### The effective electron mass and band gap of crystals of space group P4/mmm that contain oxygen

Using VASP at the LDA level, the effective electron mass and band gap were worked out for 11 crystals of space group P4/mmm that contain oxygen, as the table shows. Before these calculations, the crystal structures had been relaxed with PBE. Unlike the other columns, the mean atomic mass required no calculation beyond the formula.

```
crystal,electron mass (mₑ),mean atomic mass (u),band gap (eV)
Ba2Sn3PbO9,0.18,65,0.6
Sr2TiPbO6,0.19,53,0.4
SrCaSn2O6,0.19,46,1.1
Ca2TiPbO6,0.21,43,0.4
SrSn2PbO6,0.21,63,1.0
Sr2TaInO6,0.44,57,0.7
SrCaZr2O6,0.50,41,3.2
Ba2CaTi3O9,0.56,40,1.7
NaLaZr2O6,0.60,44,3.0
Sr3Ti2SnO9,0.61,41,1.7
Sr3HfTi2O9,0.61,45,1.6
```

Broadly, the crystals with the larger band gaps were also those with the larger effective electron masses. One exception was SrCaZr2O6 compared with Sr3HfTi2O9. Its band gap was larger, at 3.2 eV versus 1.6 eV, but its effective electron mass, at 0.50 mₑ, was smaller than the 0.61 mₑ of Sr3HfTi2O9. For the 4 crystals that contain lead, the average band gap was 0.6 eV. The remaining crystals averaged 1.9 eV.